Mean nearest-neighbour distance, density and formation energy in crystals that contain barium, calculated values

The mean nearest-neighbour distance, density and formation energy of 14 crystals that contain barium are given below. Each value is a calculated result. The calculations used r2SCAN in VASP.

```
crystal,structure,mean nearest-neighbour distance (Å),density (g/cm³),formation energy (eV/atom)
BaSrSi,half-Heusler,3.39,3.490,-0.42
Ba3Cu,Cmmm,3.21,3.657,0.09
BaAlSn,P-6m2,3.03,4.819,-0.57
BaCaTi2O6,Fm-3m,2.13,5.038,-3.42
BaNi3O4,Cmmm,1.98,5.361,-1.48
BaSc2SnO6,P4/mmm,2.19,5.376,-2.55
Ba2ZrTiSe6,Fm-3m,2.76,5.381,-1.77
BaZrPI,R3m,2.88,5.439,-1.28
BaMnO3,P6_3/mmc,2.10,5.810,-2.62
BaCaPdO3,C2/c,2.17,5.918,-2.22
BaSrNbAlO6,F-43m,2.12,5.972,-3.31
BaTi2SnO6,P4/mmm,2.13,6.000,-2.91
BaLa2FeO6,R-3,2.08,6.286,-2.79
Ba2PdPbO4,I4/mmm,2.29,7.725,-1.92
```

Crystals with a higher formation energy mostly have a larger mean nearest-neighbour distance as well. This is a tendency, not a strict rule. BaNi3O4 and BaCaTi2O6 go against this tendency. BaNi3O4 has the higher formation energy, -1.48 eV/atom against -3.42 eV/atom. Yet its mean nearest-neighbour distance is smaller, 1.98 Å against 2.13 Å. The mean nearest-neighbour distance ranges from 1.98 Å to 3.39 Å. The low end is BaNi3O4. The high end is BaSrSi.